Crystals of space group P4/mmm: calculated density, volume per atom, density of states near the Fermi level and formation energy

The table below collects the calculated density, volume per atom, density of states near the Fermi level and formation energy of 7 crystals of space group P4/mmm, obtained with optB88-vdW in SIESTA 5.4.2.

| crystal | density (g/cm³) | volume per atom (Å³) | DOS within 0.2 eV of the Fermi level (states/eV per atom) | formation energy (eV/atom) |
|---|---|---|---|---|
| Al4Ni3Cu | 5.75 | 12.543 | 0.3 | -0.554 |
| Sr2TiTaO6 | 6.50 | 12.777 | 0.2 | -3.513 |
| CoIrSi4 | 6.89 | 14.595 | 0.4 | -0.366 |
| CaHgSn2 | 7.64 | 25.971 | 0.5 | -0.554 |
| Ba2TaRuO6 | 7.93 | 13.659 | 0.4 | -2.881 |
| Ba2TaOsO6 | 9.00 | 13.682 | 0.4 | -2.800 |
| TaIr2W | 19.88 | 15.644 | 0.7 | -0.453 |

A larger volume per atom is, for the most part, accompanied by a higher density of states near the Fermi level. An exception appears with Sr2TiTaO6 and Al4Ni3Cu. Although Sr2TiTaO6 has the larger volume per atom (12.777 Å³ against 12.543 Å³), its density of states near the Fermi level of 0.2 states/eV per atom is lower than the 0.3 states/eV per atom of Al4Ni3Cu. Not all of these crystals are necessarily makeable, and calculations of this kind do not settle the question. Some exist only on paper.